# Crystals that contain zirconium: densities

Listed are 14 crystals that contain zirconium together with their densities. The numbers come from calculations with PET-OMat-S, run in UPET. No calculation is behind the mean atomic mass. It is fixed by the composition given in the formula.

| crystal | structure | density (g/cm³) | mean atomic mass (u) |
|---|---|---|---|
| ZrSi2GeO8 | P3m1 | 2.3 | 29.0 |
| Zr2SiGeO8 | I-4 | 5.5 | 34.3 |
| CaZrO3 | Pnma | 4.2 | 35.9 |
| ZrNi6Si6 | P6/mmm | 6.3 | 47.1 |
| Zr2HC | R-3m | 6.3 | 48.9 |
| ZrHf2SiO8 | I-4m2 | 6.8 | 50.4 |
| ZrNiSi2 | P4mm | 5.6 | 51.5 |
| ZrHf2GeO8 | R3m | 8.5 | 54.1 |
| Zr3NbSi4 | Pmmm | 5.6 | 59.9 |
| BaZr2PbO6 | Pmm2 | 6.9 | 62.3 |
| ZrHfS4 | Cmmm | 4.8 | 66.3 |
| Zr2TeSe | Amm2 | 7.3 | 97.3 |
| ZrHfAlPd | F-43m | 9.0 | 100.8 |
| Zr4V4ReW3 | C2/m | 10.3 | 108.9 |

The density spans a range from 2.3 g/cm³ for ZrSi2GeO8 up to 10.3 g/cm³ for Zr4V4ReW3, which mark the lowest and highest values in the set. Looking down the table, you will see that a higher mean atomic mass mostly comes with a higher density, although not in every case.

Compare ZrHf2SiO8 with ZrHfS4. The density is 6.8 g/cm³ for ZrHf2SiO8 and 4.8 g/cm³ for ZrHfS4, so ZrHf2SiO8 has the higher density. Even so, its mean atomic mass is lower: 50.4 u against 66.3 u. ZrHfS4 is the less dense of the two even though its atoms are heavier than those of ZrHf2SiO8. The reason is that they take up more room, 23.176 Å³ per atom against 12.243 Å³, and density is mean atomic mass divided by volume per atom. The 6 crystals that contain silicon have a mean density of 5.3 g/cm³. The others average 7.2 g/cm³.